For 8 crystals of space group R3m that contain germanium, effective electron mass, formation energy and mean nearest-neighbour distance were calculated with PBE using GPAW. The results are given below.

```
crystal     electron mass (mₑ)  formation energy (eV/atom)  mean nearest-neighbour distance (Å)
Si7Ge3                    0.28                       0.019                                2.390
Si4GeC5                   0.33                      -0.107                                1.907
Ti2Pt2SiGe                0.56                      -0.889                                2.552
TiGe2SnO6                 1.35                      -1.749                                1.962
Ge2SiN4                   0.38                      -0.192                                1.886
ZrGe2N4                   0.13                      -0.297                                1.996
Ge2SnN4                   0.12                       0.190                                2.003
GeSnTeSe                  0.37                      -0.252                                2.867
```

- The largest value of effective electron mass is found for TiGe2SnO6, the smallest for Ge2SnN4. The two values are 1.35 mₑ and 0.12 mₑ.
- In general, where the effective electron mass is larger, the formation energy is lower.
- Si4GeC5 and ZrGe2N4 deviate from this tendency. Si4GeC5 has the larger effective electron mass of the two (0.33 mₑ against 0.13 mₑ), yet its formation energy is higher than that of ZrGe2N4 (-0.107 eV/atom against -0.297 eV/atom).